The following table summarizes the lattice parameter b, density of states near the Fermi level and lattice parameter c of 9 crystals of space group Pmmm that contain nitrogen, as calculated with the unnamed plane-wave code at the r2SCAN level.

```
crystal    b (Å)  DOS within 0.2 eV of the Fermi level (states/eV per atom)  c (Å)
Hf3TiN4    4.466                                                      0.342  6.311
HfTi3N4    4.318                                                      0.383  6.111
ZrHfTi2N4  4.411                                                      0.406  6.261
ZrTi3N4    4.343                                                      0.389  6.135
Hf3NbN4    4.502                                                      0.314  6.375
Hf3VN4     4.467                                                      0.233  6.288
Ti3MoN4    4.263                                                      0.495  6.039
Ti3NbN4    4.288                                                      0.399  6.065
ZrHf3N4    4.542                                                      0.299  6.430
```

On the whole, crystals with a higher density of states near the Fermi level are found to have a smaller lattice parameter b. A deviation is observed for ZrHfTi2N4 compared with HfTi3N4. Its density of states near the Fermi level is higher (0.406 states/eV per atom against 0.383 states/eV per atom), but its lattice parameter b (4.411 Å) is larger than that of HfTi3N4 (4.318 Å). When the crystals are grouped, the 6 that contain titanium show a mean density of states near the Fermi level of 0.402 states/eV per atom, while the remainder show 0.282 states/eV per atom.